Calculated transverse speed of sound, elastic constant C11 and Young's modulus for crystals of two elements

LAMMPS was used to calculate transverse speed of sound, elastic constant C11 and Young's modulus at the EAM level for 15 crystals of two elements, and the table reports the values obtained.

| crystal | transverse speed of sound (km/s) | C11 (GPa) | Young's modulus (GPa) |
|---|---|---|---|
| Ag3Au (Cu3Au type) | 1.63 | 137.34 | 93.4 |
| TiCu (P3m1) | 2.32 | 137.91 | 88.1 |
| TiNi (CsCl type) | 2.62 | 145.84 | 116.0 |
| ZrTa (R-3m) | 1.51 | 169.75 | 69.6 |
| Cu3Pt (Cu3Au type) | 1.95 | 196.39 | 140.3 |
| Ag3Pt (P6_3/mmc) | 1.77 | 203.76 | 114.4 |
| NiPd (P4/mmm) | 2.18 | 227.07 | 134.1 |
| Co3Pt (Cu3Au type) | 2.05 | 229.18 | 149.8 |
| Ta8Au (I4/mmm) | 1.91 | 236.05 | 164.1 |
| Ni2Pd (I4/mmm) | 2.33 | 239.54 | 145.1 |
| ZrPt8 (I4/mmm) | 1.26 | 248.94 | 86.5 |
| CuAg (P4/mmm) | 2.18 | 272.85 | 124.5 |
| Ni8W (I4/mmm) | 2.59 | 320.21 | 192.7 |
| AlPt4 (I4/m) | 1.85 | 322.53 | 169.3 |
| CoPt (P4/mmm) | 2.02 | 346.45 | 182.9 |

Elastic constant C11 ranges from 137.34 GPa for Ag3Au to 346.45 GPa for CoPt. The data show a tendency for a higher Young's modulus to go with a higher elastic constant C11. Compare Cu3Pt (Young's modulus 140.3 GPa, elastic constant C11 196.39 GPa) with ZrPt8 (Young's modulus 86.5 GPa, elastic constant C11 248.94 GPa). Here the crystal with the higher Young's modulus has the lower elastic constant C11.